Computed volume per atom, minimum optical phonon frequency, band gap and bulk modulus across crystals that contain zinc

The table lists the volume per atom, minimum optical phonon frequency, band gap and bulk modulus of 11 crystals that contain zinc, calculated with PBEsol in the unnamed code.

| crystal | structure | volume per atom (Å³) | min. optical phonon at Γ (cm⁻¹) | band gap (eV) | bulk modulus (GPa) |
|---|---|---|---|---|---|
| MgZnSi2O6 | R3 | 8.92 | 150.00 | 4.57 | 199 |
| HfTiZn2O6 | R3 | 10.79 | 98.66 | 3.07 | 198 |
| HfZn3 | Fm-3m | 15.46 | 130.89 | 0.00 | 112 |
| NaScZn4P4 | P2/m | 17.32 | 81.87 | 0.00 | 77 |
| Zn2TeSe | P2 | 22.57 | 43.66 | 0.43 | 62 |
| BaHfZn2 | P4/mmm | 22.60 | 64.68 | 0.00 | 57 |
| Zn5HgTe3Se3 | P3m1 | 26.08 | 18.61 | 0.00 | 53 |
| Sr3ZnO | Pm-3m | 26.52 | 70.51 | 0.00 | 38 |
| ZnSnBiP | I2_12_12_1 | 27.55 | 43.73 | 0.00 | 53 |
| Zn3CdTe3Se | P3m1 | 27.97 | 27.34 | 0.22 | 49 |
| ZnInAsTe | R3m | 28.12 | 40.21 | 0.23 | 52 |

Of all crystals listed, MgZnSi2O6 has the highest minimum optical phonon frequency (150.00 cm⁻¹), while Zn5HgTe3Se3 has the lowest minimum optical phonon frequency (18.61 cm⁻¹). There is a tendency for the volume per atom to be smaller where the minimum optical phonon frequency is higher.

Sr3ZnO and Zn2TeSe run against this tendency. Sr3ZnO has the higher minimum optical phonon frequency of the two (70.51 cm⁻¹ against 43.66 cm⁻¹), yet its volume per atom is larger (26.52 Å³ against 22.57 Å³). The 4 crystals that contain tellurium have a mean minimum optical phonon frequency of 32.45 cm⁻¹, compared with 91.48 cm⁻¹ for the others.